Each row of the table below is one of 15 point defects in crystals that contain silicon. The columns give the maximum shift of a host atom, outward shift of the neighbours, defect formation energy and gap between filled and empty levels, which we calculated with r2SCAN in the unnamed code.

| crystal | crystal structure | defect | max. shift of a host atom (Å) | mean outward shift of neighbours (Å) | defect formation energy (eV) | gap between filled and empty levels (eV) |
|---|---|---|---|---|---|---|
| YSiTe3 | – | Si vacancy, sheet, cell of 39 atoms | 1.5 | -0.541 | 3.45 | 0.0 |
| Ti2SiGeO8 | C2 | O vacancy (site 1 of 4), cell of 23 atoms | 0.7 | -0.283 | 3.87 | 3.6 |
| SiO2 | P6_322 | O vacancy (site 1 of 2), cell of 35 atoms | 0.6 | -0.310 | 0.94 | 5.8 |
| Si3Sn | P-4m2 | Sn vacancy, +1.6% biaxial strain in the (001) plane, cell of 31 atoms | 0.5 | -0.351 | 4.13 | 0.0 |
| SiGeSnO6 | P1 | O vacancy (site 5 of 6), cell of 26 atoms | 0.5 | -0.300 | 2.86 | 3.5 |
| Si5GeN8 | Pm | N vacancy (site 5 of 8), cell of 27 atoms | 0.4 | -0.128 | 4.88 | 0.0 |
| MgSiO3 | R-3 | Si-on-Mg antisite, cell of 40 atoms | 0.2 | 0.085 | 6.67 | 3.2 |
| Si2Sn | C2/m | Sn-on-Si antisite (next to 3 Si and 1 Sn), cell of 36 atoms | 0.2 | 0.168 | 0.33 | 0.5 |
| Si2Ge3SnN8 | R3m | N vacancy (next to 2 Ge and 2 Si), cell of 27 atoms | 0.2 | 0.034 | 3.83 | 0.0 |
| Si11Sn | R3 | Si vacancy (site 7 of 7), cell of 23 atoms | 0.1 | 0.042 | 3.99 | 0.0 |
| Ge2SiN4 | Cc | Si-on-Ge antisite (site 2 of 2), cell of 28 atoms | 0.1 | -0.089 | -2.60 | 3.2 |
| Si3GeO8 | P2/m | Si-on-Ge antisite, cell of 48 atoms | 0.1 | -0.070 | -3.33 | 5.0 |
| Ru4Si3Ge | R3 | Ge-on-Si antisite, cell of 32 atoms | 0.1 | 0.021 | 0.83 | 0.3 |
| Si2Ge3Sn | P3m1 | Si-on-Ge antisite (site 4 of 6), cell of 48 atoms | 0.0 | -0.033 | 0.07 | 0.0 |
| Si7Ge8Sn | F-43m | Ge-on-Si antisite (site 1 of 2), cell of 32 atoms | 0.0 | 0.038 | -0.02 | 0.6 |

Of all the crystals, the Sn-on-Si antisite in Si2Sn had the largest outward shift of the neighbours (0.168 Å), while the Si vacancy in YSiTe3 had the smallest (-0.541 Å). The maximum shift of a host atom and the outward shift of the neighbours tended to move in opposite directions. Crystals whose maximum shift of a host atom was larger mostly had an outward shift of the neighbours that was smaller. Not all crystals followed this. Compared with the Si-on-Ge antisite in Si2Ge3Sn, the Sn-on-Si antisite in Si2Sn had a larger maximum shift of a host atom, 0.2 Å against 0.0 Å, and still a larger outward shift of the neighbours, 0.168 Å against -0.033 Å. Likewise, the Si-on-Mg antisite in MgSiO3 had a larger maximum shift of a host atom than the Si-on-Ge antisite in Ge2SiN4 (0.2 Å versus 0.1 Å). Its outward shift of the neighbours, however, was larger: we obtained 0.085 Å for the Si-on-Mg antisite in MgSiO3 and -0.089 Å for the Si-on-Ge antisite in Ge2SiN4.